The table lists the mean nearest-neighbour distance and band gap of 14 crystals that contain sulfur. All values were calculated with r2SCAN+rVV10 in VASP 6.6.1.

| crystal | structure | mean nearest-neighbour distance (Å) | band gap (eV) |
|---|---|---|---|
| Al2Ge2S5 | P-3m1 | 2.50 | 0.00 |
| Ni2Sb2Se3S3 | R3 | 2.43 | 0.00 |
| Hf2TaSe4S2 | P3m1 | 2.59 | 0.00 |
| PdMoS4 | Imma | 2.39 | 0.00 |
| NbS2 | R3m | 2.47 | 0.00 |
| PdPtS2 | I4_122 | 2.32 | 0.17 |
| Bi3SbTe2Se2S2 | Cm | 2.85 | 0.31 |
| MgPbSeS | Pm | 2.69 | 0.36 |
| Bi3SbTe4S2 | Cm | 2.94 | 0.53 |
| PbS | zinc blende | 2.85 | 0.84 |
| HgS | P3_221 | 2.39 | 1.62 |
| GeS2 | Ibam | 2.23 | 2.15 |
| Na8SO3 | Pm-3m | 2.47 | 2.47 |
| MgS | zinc blende | 2.44 | 4.12 |

The mean nearest-neighbour distance is largest for Bi3SbTe4S2 and smallest for GeS2. The values are 2.94 Å and 2.23 Å. In this table, the mean nearest-neighbour distance says little about the band gap. Ni2Sb2Se3S3 and MgS are close in mean nearest-neighbour distance, with 2.43 Å and 2.44 Å. Still, their values of band gap are far apart, 0.00 eV and 4.12 eV.